Maximum zone-centre phonon frequency without LO shift, density and mean nearest-neighbour distance of crystals of space group I4/mmm that contain antimony

Table 1 lists the maximum zone-centre phonon frequency without LO shift, density and mean nearest-neighbour distance of 7 crystals of space group I4/mmm that contain antimony, calculated at the PET-OMAD-S level with UPET 0.3.1.

| crystal | max. phonon at Γ, no LO shift (cm⁻¹) | density (g/cm³) | mean nearest-neighbour distance (Å) |
|---|---|---|---|
| Bi4Sb | 75.21 | 10.913 | 3.3230 |
| Ca2Sb | 223.74 | 3.672 | 3.1712 |
| Mg2Sb | 262.78 | 4.077 | 2.9276 |
| LiAu2Sb2 | 181.08 | 8.780 | 2.8940 |
| BaCaPd4Sb4 | 201.97 | 7.721 | 2.8448 |
| Ca4Sb2O | 345.99 | 4.021 | 2.6557 |
| Zr4Sb4C | 351.55 | 5.336 | 2.6315 |

A higher maximum zone-centre phonon frequency without LO shift mostly goes together with a lower density. For Zr4Sb4C and Ca2Sb, the trend does not hold: the maximum zone-centre phonon frequency without LO shift is 351.55 cm⁻¹ for Zr4Sb4C and 223.74 cm⁻¹ for Ca2Sb, whereas the density is 5.336 g/cm³ and 3.672 g/cm³, respectively, so the density of Zr4Sb4C is higher. Bi4Sb shows the highest density in the set, 10.913 g/cm³, and Ca2Sb the lowest, 3.672 g/cm³.